## Maximum zone-centre phonon frequency without LO shift and volume per atom for a set of crystals that contain phosphorus

The table below lists the maximum zone-centre phonon frequency without LO shift and volume per atom of 15 crystals that contain phosphorus, all calculated with LDA in CP2K.

<table>
<tr><th>crystal</th><th>structure</th><th>max. phonon at Γ, no LO shift (cm⁻¹)</th><th>volume per atom (Å³)</th></tr>
<tr><td>ZnGeP2</td><td>I-42d</td><td>393.3</td><td>19.179</td></tr>
<tr><td>In4SbAsP2</td><td>P-42m</td><td>301.6</td><td>27.668</td></tr>
<tr><td>ScP</td><td>zinc blende</td><td>332.8</td><td>24.589</td></tr>
<tr><td>AgBiPI</td><td>R3m</td><td>256.6</td><td>25.381</td></tr>
<tr><td>AlGaInP3</td><td>Imm2</td><td>434.8</td><td>21.433</td></tr>
<tr><td>AlInSbP</td><td>R3m</td><td>417.3</td><td>26.410</td></tr>
<tr><td>KTiPCl</td><td>R3m</td><td>321.2</td><td>20.784</td></tr>
<tr><td>AlBP2</td><td>P3m1</td><td>709.5</td><td>15.439</td></tr>
<tr><td>Ga4Sb2PN</td><td>I-4</td><td>532.4</td><td>20.427</td></tr>
<tr><td>Al3AsPN</td><td>P3m1</td><td>675.7</td><td>17.134</td></tr>
<tr><td>BP</td><td>Fmm2</td><td>989.5</td><td>15.891</td></tr>
<tr><td>CuAsPCl</td><td>P3m1</td><td>366.9</td><td>17.685</td></tr>
<tr><td>InP</td><td>zinc blende</td><td>307.0</td><td>24.900</td></tr>
<tr><td>Ca2PCl</td><td>P3m1</td><td>280.1</td><td>26.965</td></tr>
<tr><td>Al3BAs2P2</td><td>Pmm2</td><td>611.7</td><td>18.750</td></tr>
</table>

- Crystals with a larger volume per atom tend to have a lower maximum zone-centre phonon frequency without LO shift, though the trend is not strict.
- The trend breaks for AlInSbP relative to KTiPCl, where a larger volume per atom (26.410 Å³ rather than 20.784 Å³) comes with a maximum zone-centre phonon frequency without LO shift that is higher, namely 417.3 cm⁻¹ rather than 321.2 cm⁻¹.
- AlGaInP3 and CuAsPCl also go against the trend: AlGaInP3 has the larger volume per atom (21.433 Å³ against 17.685 Å³), yet its maximum zone-centre phonon frequency without LO shift is higher, at 434.8 cm⁻¹ compared with 366.9 cm⁻¹ for CuAsPCl.

One thing to bear in mind is that LDA usually underestimates volumes slightly, which leaves the densities slightly too high. Calculations like these do not tell us whether all of these crystals can actually be made, and some of them exist only on paper.